This table gives computed formation energy, volume per atom and band gap for 12 crystals that contain selenium. The calculations used r2SCAN as implemented in the unnamed code. The mean atomic mass column requires no calculation. The formula alone determines it.

```
crystal,structure,formation energy (eV/atom),volume per atom (Å³),band gap (eV),mean atomic mass (u)
Al2GeSe,I-42d,-0.44,23.7,1.55,51
Na3Y3Se2S4,P-1,-2.11,23.6,2.55,52
FeAsSe,P2_1/c,-0.21,15.7,0.56,70
AlAgSe2,I-42d,-0.74,24.6,1.79,73
Ag2SiSe3,Cmc2_1,-0.32,24.7,0.96,80
MgPbSeS,P4/mmm,-0.94,24.4,0.00,86
ZnCd2Se3,I2_12_12_1,-0.66,23.8,0.63,88
In5CuSe8,F-43m,-0.64,25.5,0.00,91
LaZnSbSe,P4/nmm,-1.11,26.5,0.00,101
TaNbTe5Se3,P1,-0.42,27.5,0.00,115
Tl4SeS3,Fmm2,-0.35,27.5,0.69,124
Pb2SeS,P4mm,-0.68,28.2,0.58,131
```

At 28.2 Å³, Pb2SeS shows the largest volume per atom of the set. FeAsSe shows the smallest, with 15.7 Å³. We observe a positive trend between the mean atomic mass and the volume per atom. Exceptions may occur. Compare FeAsSe with Al2GeSe. The mean atomic mass is higher for FeAsSe (70 u against 51 u). The volume per atom is smaller for FeAsSe (15.7 Å³ against 23.7 Å³).